# Calculated volume per atom, minimum direct gap and formation energy for crystals of space group C2/m

We calculated the volume per atom, minimum direct gap and formation energy of 9 crystals of space group C2/m with PBEsol, using the unnamed plane-wave code, and collected the results in the table below. The column for mean atomic mass followed from the composition alone and did not depend on the calculations.

```json
[
  {"crystal": "Na2In3AgS6", "volume per atom (Å³)": 20.1, "minimum direct gap (eV)": 0.8, "formation energy (eV/atom)": -0.75, "mean atomic mass (u)": 57.6},
  {"crystal": "CdPb5S6", "volume per atom (Å³)": 24.7, "minimum direct gap (eV)": 0.7, "formation energy (eV/atom)": -0.55, "mean atomic mass (u)": 111.7},
  {"crystal": "Y3Sc2GaN6", "volume per atom (Å³)": 12.6, "minimum direct gap (eV)": 0.4, "formation energy (eV/atom)": -1.53, "mean atomic mass (u)": 42.5},
  {"crystal": "Y2Hf2O7", "volume per atom (Å³)": 16.0, "minimum direct gap (eV)": 4.5, "formation energy (eV/atom)": -3.51, "mean atomic mass (u)": 58.8},
  {"crystal": "Ru3OsAs8", "volume per atom (Å³)": 16.6, "minimum direct gap (eV)": 0.7, "formation energy (eV/atom)": -0.38, "mean atomic mass (u)": 91.1},
  {"crystal": "Hf2N2O", "volume per atom (Å³)": 11.7, "minimum direct gap (eV)": 2.2, "formation energy (eV/atom)": -2.23, "mean atomic mass (u)": 80.2},
  {"crystal": "ScAlGa6N8", "volume per atom (Å³)": 9.5, "minimum direct gap (eV)": 0.9, "formation energy (eV/atom)": -0.52, "mean atomic mass (u)": 37.6},
  {"crystal": "Zn2Sn5O7", "volume per atom (Å³)": 16.1, "minimum direct gap (eV)": 0.4, "formation energy (eV/atom)": -1.12, "mean atomic mass (u)": 59.7},
  {"crystal": "CsAg3S2", "volume per atom (Å³)": 23.1, "minimum direct gap (eV)": 0.4, "formation energy (eV/atom)": -0.42, "mean atomic mass (u)": 86.8}
]
```

Of the crystals listed, CdPb5S6 had the largest volume per atom (24.7 Å³) and ScAlGa6N8 the smallest (9.5 Å³). The data showed a general tendency for the volume per atom to be larger where the mean atomic mass was higher. One deviation concerned Hf2N2O and Na2In3AgS6. Although Hf2N2O had the higher mean atomic mass, with 80.2 u against 57.6 u, its volume per atom (11.7 Å³) was smaller than that of Na2In3AgS6 (20.1 Å³). A mean volume per atom of 22.6 Å³ was found for the 3 crystals that contain sulfur, and one of 13.8 Å³ for the rest.